For 12 films with (11-20) faces, electron affinity and ionisation energy were calculated with r2SCAN using the unnamed code and are tabulated below.

\begin{tabular}{lrrrr}
\hline
crystal & crystal structure & film & electron affinity (eV) & ionisation energy (eV) \\
\hline
GaInF6(11-20) & R-3 & 7.8 Å & 5.810 & 10.1 \\
Si3Ge4C(11-20) & R3m & 7.5 Å & 4.779 & 4.9 \\
In2PN(11-20) & P3m1 & 7.8 Å & 4.550 & 5.4 \\
AlGa2In2Sb5(11-20) & R3m & 6.8 Å & 4.530 & 4.9 \\
CoAgO2(11-20) & R-3m & 8.5 Å & 4.184 & 4.8 \\
GaInAs2(11-20) & R3m & 12.5 Å & 4.049 & 5.1 \\
Zn2Cd3Te3S2(11-20) & R3m & 6.4 Å & 3.644 & 5.7 \\
CaSnO3(11-20) & R-3 & 11.0 Å & 3.628 & 6.5 \\
GaIn2P3(11-20) & P3m1 & 4.1 Å & 3.561 & 5.7 \\
MgCdTe2(11-20) & P3m1 & 6.9 Å & 3.237 & 5.9 \\
AlGaAsN(11-20) & P3m1 & 3.6 Å & 3.016 & 5.8 \\
LiNbO2(11-20) & P6\_3/mmc & 4.3 Å & 2.752 & 3.0 \\
\hline
\end{tabular}

At 5.810 eV, the electron affinity of GaInF6(11-20) is the largest electron affinity in the table. At 2.752 eV, that of LiNbO2(11-20) is the smallest electron affinity. Ionisation energy and electron affinity show no clear relation in this table. The 5 crystals that contain indium have a mean electron affinity of 4.500 eV, the others one of 3.606 eV.